For 18 films with (001) faces we calculated the minimum direct gap and electron affinity with HSE06, using the unnamed code. The results are collected in the table below. Before these calculations, all structures had been relaxed with PBEsol.

\begin{tabular}{lrrrr}
\hline
crystal & crystal structure & film & minimum direct gap (eV) & electron affinity (eV) \\
\hline
MgTaNbO6(001) & P-42\_1m & 9.2 Å & 3.308 & 5.5 \\
La5Bi5S2O18(001) & – & 10 Å, S at the surface & 1.245 & 5.3 \\
La5Bi5Se2O18(001) & – & 10 Å, Se at the surface & 0.942 & 5.3 \\
LaBiO4(001) & – & 10 Å, O at the surface & 2.002 & 4.8 \\
Ti2SO3(001) & – & 9 Å, S at the surface & 3.341 & 4.8 \\
Ti2SeO3(001) & – & 9 Å, Se at the surface & 2.917 & 4.6 \\
Rh4As3PTe4(001) & – & 12 Å, P at the surface & 0.584 & 4.6 \\
RhAsTe(001) & – & 12 Å, As at the surface & 0.610 & 4.6 \\
Rh4SbAs3Te4(001) & – & 12 Å, Sb at the surface & 0.682 & 4.5 \\
Rh4BiAs3Te4(001) & – & 12 Å, Bi at the surface & 0.592 & 4.3 \\
TiO2(001) & I4\_1/amd & 9.6 Å & 3.235 & 4.3 \\
LuGaO3(001) & C2/m & 11.9 Å & 3.228 & 4.2 \\
BaTiS4(001) & C2/c & 11.1 Å & 2.287 & 3.6 \\
Si(001) & Cmcm & 12.7 Å, H-capped & 1.173 & 3.6 \\
HfTiO4(001) & P2/c & 10.1 Å & 3.812 & 3.2 \\
ZrTiO4(001) & P2/c & 7.6 Å & 4.039 & 3.0 \\
Sr10Br2N5F3(001) & – & 13 Å, Br at the surface & 2.110 & 2.2 \\
Sr2NF(001) & – & 13 Å, F at the surface & 1.677 & 1.2 \\
\hline
\end{tabular}

In this table, minimum direct gap and electron affinity show no clear relation to each other. Of the crystals listed, MgTaNbO6(001) has the largest electron affinity (5.5 eV) and Sr2NF(001) has the smallest electron affinity (1.2 eV).